Maximum zone-centre phonon frequency without LO shift and mean nearest-neighbour distance of crystals of space group R3m

Below, the maximum zone-centre phonon frequency without LO shift and mean nearest-neighbour distance of 12 crystals of space group R3m are shown. These values were obtained from PET-OMat-S calculations in UPET.

| crystal | max. phonon at Γ, no LO shift (cm⁻¹) | mean nearest-neighbour distance (Å) |
|---|---|---|
| GaInN2 | 621.98 | 2.0166 |
| Si7Sn | 488.13 | 2.3883 |
| Li3Ti2Ir3B | 698.71 | 2.1709 |
| Ga7Sb6N | 542.68 | 2.5364 |
| Hg2PCl | 286.54 | 2.5765 |
| Mg5Te2S3 | 380.00 | 2.5330 |
| MgZnTeSe | 257.31 | 2.5651 |
| In2B3Sb4P | 705.17 | 2.3359 |
| Ga3In2Sb5 | 203.08 | 2.7281 |
| Al4InSb2As3 | 353.17 | 2.5635 |
| TaSi6C7 | 876.23 | 1.9137 |
| Ni3Sn2PCl | 411.74 | 2.3330 |

The maximum zone-centre phonon frequency without LO shift ranges from 203.08 cm⁻¹ for Ga3In2Sb5 to 876.23 cm⁻¹ for TaSi6C7. On the whole, the maximum zone-centre phonon frequency without LO shift is lower in crystals whose mean nearest-neighbour distance is larger. The trend is not without exceptions.

Ga7Sb6N is an exception. Its mean nearest-neighbour distance is larger than that of Ni3Sn2PCl (2.5364 Å against 2.3330 Å). Yet its maximum zone-centre phonon frequency without LO shift, 542.68 cm⁻¹, is higher than that of Ni3Sn2PCl, 411.74 cm⁻¹. A close pair in mean nearest-neighbour distance is formed by In2B3Sb4P and Ni3Sn2PCl, with 2.3359 Å and 2.3330 Å. In maximum zone-centre phonon frequency without LO shift they are clearly apart: 705.17 cm⁻¹ and 411.74 cm⁻¹.